## Calculated surface energy and mean nearest-neighbour distance of films with (11-20) faces

The table gives surface energy and mean nearest-neighbour distance for 14 films with (11-20) faces, calculated with PET-OMat-S in UPET.

| crystal | crystal structure | film | surface energy (J/m²) | mean nearest-neighbour distance (Å) |
|---|---|---|---|---|
| Pb5Se2S3(11-20) | R-3m | 6.3 Å | 0.50 | 2.78 |
| TaAl(11-20) | WC type | 5.9 Å | 1.88 | 2.75 |
| ZnCd(11-20) | WC type | 5.8 Å | 0.41 | 2.70 |
| Cd2TeSe(11-20) | R3m | 4.5 Å | 0.17 | 2.66 |
| AlAs(11-20) | NiAs type | 7.5 Å | 0.20 | 2.60 |
| Cd2SeS(11-20) | R3m | 6.3 Å | 0.32 | 2.55 |
| ZnCd3Se2S2(11-20) | R3m | 8.2 Å | 0.23 | 2.49 |
| Al4CuRu(11-20) | R-3m | 8.1 Å | 1.31 | 2.47 |
| FeNi(11-20) | R-3m | 3.7 Å | 2.30 | 2.37 |
| CuSi2P3(11-20) | P3m1 | 7.5 Å | 0.52 | 2.22 |
| NbN(11-20) | WC type | 7.4 Å | 2.75 | 2.15 |
| TiTaC(11-20) | P3m1 | 7.6 Å | 2.84 | 2.08 |
| Ti2CN(11-20) | R-3m | 9.1 Å | 3.06 | 2.06 |
| VN(11-20) | WC type | 4.1 Å | 3.09 | 1.96 |

VN(11-20) has the highest surface energy in the table, at 3.09 J/m², and Cd2TeSe(11-20) the lowest, at 0.17 J/m². On the whole, the mean nearest-neighbour distance is smaller where the surface energy is higher. TaAl(11-20) and ZnCd3Se2S2(11-20) are an exception. The surface energy of TaAl(11-20), 1.88 J/m², exceeds that of ZnCd3Se2S2(11-20), 0.23 J/m², yet the mean nearest-neighbour distance of TaAl(11-20) is larger: 2.75 Å against 2.49 Å. The 3 crystals that contain nitrogen have a mean surface energy of 2.97 J/m². The others average 0.97 J/m².